Using PBE as implemented in the unnamed code, we computed the elastic constant C12, Young's modulus, elastic constant C44 and density of states near the Fermi level of 14 crystals of two elements. The table below summarizes these values.

| crystal | C12 (GPa) | Young's modulus (GPa) | C44 (GPa) | DOS within 0.2 eV of the Fermi level (states/eV per atom) |
|---|---|---|---|---|
| MnSi2 (I4/mcm) | 91 | 284.9 | 95 | 0.621 |
| NbP (WC type) | 110 | 280.8 | 182 | 0.270 |
| NbO2 (P4_2/mnm) | 232 | 260.7 | 92 | 0.524 |
| NbZn3 (Cu3Au type) | 87 | 182.3 | 90 | 0.360 |
| TiAl (P4/mmm) | 61 | 173.9 | 112 | 0.917 |
| LuAl3 (Cu3Au type) | 39 | 150.7 | 65 | 0.342 |
| YAl3 (Cu3Au type) | 37 | 141.9 | 61 | 0.337 |
| NiSi (P2_13) | 163 | 124.6 | 66 | 0.344 |
| Hf3Ge (Pm-3n) | 58 | 117.2 | 28 | 1.177 |
| MgPd3 (Cu3Au type) | 117 | 106.9 | 62 | 1.003 |
| LaS (rock salt) | 25 | 104.6 | 24 | 0.586 |
| Sc3Tl (Cu3Au type) | 45 | 71.6 | 32 | 2.024 |
| InAs (rock salt) | 28 | 66.6 | 15 | 0.606 |
| LiMg (CsCl type) | 20 | 41.6 | 28 | 0.418 |

The elastic constant C44 and the Young's modulus largely move together, so a higher elastic constant C44 mostly comes with a higher Young's modulus. An exception is TiAl: its elastic constant C44 is higher than that of NbO2 (112 GPa against 92 GPa), yet its Young's modulus is lower (173.9 GPa against 260.7 GPa). The highest Young's modulus in the table belongs to MnSi2 (284.9 GPa), and the lowest belongs to LiMg (41.6 GPa). For the 3 crystals that contain niobium, the mean Young's modulus comes to 241.3 GPa, against 125.9 GPa for all others.